This table gives calculated values of the band gaps for 9 crystals with the zinc-blende structure. The calculations were carried out with HSE03 in VASP. All structures had first been relaxed using r2SCAN, and these calculations start from the relaxed geometries. The column for mean atomic mass comes from the chemical formula alone and not from the calculations.

| crystal | band gap (eV) | mean atomic mass (u) |
|---|---|---|
| InSb | 0.2 | 118 |
| HgS | 0.2 | 116 |
| AuI | 0.5 | 162 |
| AlAs | 1.9 | 51 |
| MgS | 4.3 | 28 |
| CuI | 2.4 | 95 |
| MnSe | 1.4 | 67 |
| AlP | 2.1 | 29 |
| SiGe | 1.0 | 50 |

A larger band gap usually goes together with a lower mean atomic mass in this table. Not every pair follows this rule. With 2.4 eV against 1.0 eV, CuI has a larger band gap than SiGe, but its mean atomic mass is higher: 95 u compared with 50 u.